The table gives degree of spin polarisation near the Fermi level and volume per atom for 7 crystals of space group F-43m, calculated with PBEsol in VASP.

| crystal | degree of spin polarisation (%) | volume per atom (Å³) |
|---|---|---|
| GdScIr4 | 3 | 17.073 |
| LaScFe4 | 23 | 14.854 |
| MnAlAgPt | 28 | 14.785 |
| TbLuMn4 | 57 | 14.506 |
| NbNi4Sn | 19 | 12.798 |
| TiCu4Mo | 3 | 12.764 |
| Co4WMo | 12 | 11.590 |

The largest volume per atom is that of GdScIr4, at 17.073 Å³, and the smallest is that of Co4WMo, at 11.590 Å³. Across these crystals, volume per atom and degree of spin polarisation near the Fermi level appear unrelated.